**Crystals of four elements: densities of states near the Fermi level**

We use ABINIT with LDA to calculate the densities of states near the Fermi level of 8 crystals of four elements. The table shows the results. The calculations use crystal structures that we relax beforehand with PBE. The column for mean atomic mass needs no calculation, since the formula alone determines it.

```
crystal             mean atomic mass (u)  DOS within 0.2 eV of the Fermi level (states/eV per atom)
CaSnPN (R3m)                       50.94                                                      0.122
HfTaSi2Ge2 (C2)                    93.48                                                      0.287
Sr2HfRuO6 (C2/m)                   55.08                                                      0.297
TiRuBi2O6 (Pmm2)                   66.29                                                      0.353
TaNb2VC4 (R3m)                     58.22                                                      0.405
Ta2NbCN2 (P3m1)                    82.47                                                      0.407
TaNb2VN4 (R3m)                     59.22                                                      0.607
SrCaAl2O6 (P4/mmm)                 27.77                                                      0.639
```

The density of states near the Fermi level ranges from 0.122 states/eV per atom for CaSnPN up to 0.639 states/eV per atom for SrCaAl2O6. Sorting the crystals by mean atomic mass does not bring the density of states near the Fermi level into any clear order.

These calculations cannot tell whether every crystal here can actually be made. Some exist only on paper.